## Results for point defects in crystals that contain oxygen: distance to the site's neighbours, maximum gap near the Fermi level and change in volume per atom

The table below lists the distance to the site's neighbours, maximum gap near the Fermi level and change in volume per atom of 7 point defects in crystals that contain oxygen, calculated with r2SCAN in VASP 6.6.1.

| crystal | crystal structure | defect | mean distance to neighbours (Å) | max. gap near the Fermi level (eV) | change in volume (%) |
|---|---|---|---|---|---|
| ZnO | wurtzite | Zr-doped, cell of 36 atoms | 1.991 | 1.26 | 3.546 |
| Zr3TiO8 | I-42m | Bi-doped, cell of 24 atoms | 2.180 | 2.34 | 2.936 |
| HfSn3O8 | C222 | 12.5% N | 2.126 | 1.89 | 1.733 |
| ZnGeO3 | R3c | Al-doped, cell of 40 atoms | 1.901 | 2.15 | 1.332 |
| ZrO2 | P4_2/mnm | 6.25% F | 2.286 | 4.22 | 1.142 |
| NbPO5 | P4/nmm | Sn-doped, cell of 28 atoms | 2.030 | 3.48 | 0.226 |
| SiGeO4 | Cm | 25% B | 1.463 | 4.52 | -6.696 |

The maximum gap near the Fermi level ranges from 1.26 eV for Zr-doped ZnO to 4.52 eV for SiGeO4 with 25% B. As a rule, though not without exceptions, a larger maximum gap near the Fermi level goes together with a smaller change in volume per atom in this table. This does not hold for Bi-doped Zr3TiO8 and HfSn3O8 with 12.5% N. Although the maximum gap near the Fermi level of Bi-doped Zr3TiO8 is larger (2.34 eV compared with 1.89 eV), its change in volume per atom is larger (2.936 % compared with 1.733 %).